All net spin moment per atom outside the frozen 4f shells and volume per atom values for the 14 crystals that contain cobalt below were calculated in VASP at the PBE level.

| crystal | net moment per atom, without frozen 4f (μB) | volume per atom (Å³) |
|---|---|---|
| RbNdCoSe3 (Cmcm) | 0.000 | 30.59 |
| Pr5Co2Sb (I4/mcm) | 0.000 | 27.14 |
| Dy4CdCo (F-43m) | 0.000 | 25.15 |
| Er2YCo (Pnma) | 0.000 | 25.05 |
| Dy11Co4Ge5Sn (Cm) | 0.101 | 22.92 |
| Tb2Ga8Co (P4/mmm) | 0.000 | 18.32 |
| SmCoGe (Pnma) | 0.000 | 18.18 |
| HoGaCo (Pnma) | 0.000 | 17.60 |
| DyEr2Al8Co3 (Immm) | 0.000 | 17.53 |
| Er4Fe5Co3 (P-6m2) | 0.982 | 15.55 |
| TmCo5Sb (Pnma) | 0.886 | 14.14 |
| PrCo4P12 (Im-3) | 0.000 | 14.08 |
| PrMnCo8Ge2 (I4_1/amd) | 1.008 | 13.18 |
| Nd2Fe13Co4B2 (C2/m) | 1.584 | 12.96 |

- The volume per atom is largest for RbNdCoSe3, at 30.59 Å³, and smallest for Nd2Fe13Co4B2, at 12.96 Å³.
- In general, a larger net spin moment per atom outside the frozen 4f shells goes along with a smaller volume per atom in this set.
- Dy11Co4Ge5Sn and PrCo4P12 go against this: Dy11Co4Ge5Sn has the larger net spin moment per atom outside the frozen 4f shells of the two (0.101 μB against 0.000 μB), yet its volume per atom is larger (22.92 Å³ against 14.08 Å³).

PBE usually gives volumes slightly larger than measured, and so densities slightly too low.